Electron affinity, minimum direct gap and ionisation energy of films with (001) faces

The table lists the electron affinity, minimum direct gap and ionisation energy of 9 films with (001) faces, calculated with LAK in VASP 6.6.1. Before the calculations, the structures were relaxed using PBEsol.

```
crystal         crystal structure    film  electron affinity (eV)  minimum direct gap (eV)  ionisation energy (eV)
BiAsO4(001)                I4_1/a   8.7 Å                    4.23                      3.5                    7.62
Ge2SnO6(001)                 C2/c  10.6 Å                    5.71                      1.9                    7.58
TiGe2O6(001)                   C2   5.8 Å                    4.32                      3.2                    7.50
AgP2(001)                  P2_1/c  14.2 Å                    4.99                      0.6                    5.37
CdS(001)                rock salt   8.1 Å                    4.60                      2.2                    5.32
AlGaCu2O4(001)               Pnnm   4.4 Å                    3.60                      1.1                    4.68
KSbO2(001)                   C2/c   6.9 Å                    2.30                      2.4                    4.64
PbS(001)                rock salt  11.8 Å                    2.67                      1.9                    4.56
ScInN2(001)              I4_1/amd   4.5 Å                    3.48                      1.0                    3.89
```

As a tendency, a larger electron affinity goes with a higher ionisation energy. Compare AgP2(001) with BiAsO4(001): the electron affinity is 4.99 eV against 4.23 eV, so larger for AgP2(001), while the ionisation energy of AgP2(001) is lower, 5.37 eV against 7.62 eV. Another exception is ScInN2(001). Although it has a larger electron affinity than KSbO2(001) (3.48 eV compared with 2.30 eV), its ionisation energy of 3.89 eV is lower than the 4.64 eV found for KSbO2(001).